The table below collects the formation energy, density and mean nearest-neighbour distance for 9 crystals of space group C2/m, computed with SevenNet-0 in SevenNet. As for the mean atomic mass, that's read straight off the formula rather than computed.

| crystal | formation energy (eV/atom) | mean atomic mass (u) | density (g/cm³) | mean nearest-neighbour distance (Å) |
|---|---|---|---|---|
| Ni3Pt | -0.05 | 92.79 | 12.7 | 2.52 |
| AlCu | -0.23 | 45.26 | 5.4 | 2.47 |
| CoNiSi4 | -0.44 | 38.33 | 4.9 | 2.31 |
| InAg3Bi2O6 | -0.90 | 79.37 | 7.5 | 2.16 |
| LaTaO4 | -3.20 | 63.98 | 6.3 | 2.01 |
| Ge3SnO8 | -1.64 | 38.72 | 6.2 | 1.92 |
| NbCuO3 | -1.86 | 40.89 | 4.3 | 1.88 |
| Al2O3 | -3.04 | 20.39 | 3.5 | 1.80 |
| Y2Si2O7 | -3.26 | 31.45 | 3.9 | 1.76 |

Nothing in the table has a mean nearest-neighbour distance above that of Ni3Pt, 2.52 Å, or below that of Y2Si2O7, 1.76 Å. On the whole, mean nearest-neighbour distance and formation energy go up together, in the sense that crystals whose mean nearest-neighbour distance is larger mostly have a higher formation energy. One exception is LaTaO4 against NbCuO3: LaTaO4 has the larger mean nearest-neighbour distance (2.01 Å against 1.88 Å), yet its formation energy is lower, -3.20 eV/atom against -1.86 eV/atom.